**Calculated defect formation energy and gap between filled and empty levels of point defects in crystals that contain germanium**

This table contains 6 point defects in crystals that contain germanium. Their defect formation energy and gap between filled and empty levels were computed with PBE in CP2K.

| crystal | crystal structure | defect | defect formation energy (eV) | gap between filled and empty levels (eV) |
|---|---|---|---|---|
| Zn2GeSnO6 | R3 | Sn-on-Ge antisite, cell of 40 atoms | 0.43 | 1.18 |
| Ge2TeS | Cm | Te vacancy, cell of 35 atoms | 2.13 | 0.12 |
| Si2Ge4SnPb | I-4 | Pb vacancy, cell of 31 atoms | 1.96 | 0.00 |
| SiGe5 | P6_3mc | Ge vacancy (site 5 of 5), cell of 47 atoms | 2.16 | 0.00 |
| Si3Ge2O10 | Imm2 | Ge-on-Si antisite (site 1 of 2), cell of 30 atoms | 3.81 | 4.26 |
| SiGe | Cm | Ge-on-Si antisite (site 4 of 5), cell of 30 atoms | 0.05 | 0.58 |

The gap between filled and empty levels shows no clear dependence on the defect formation energy among these crystals.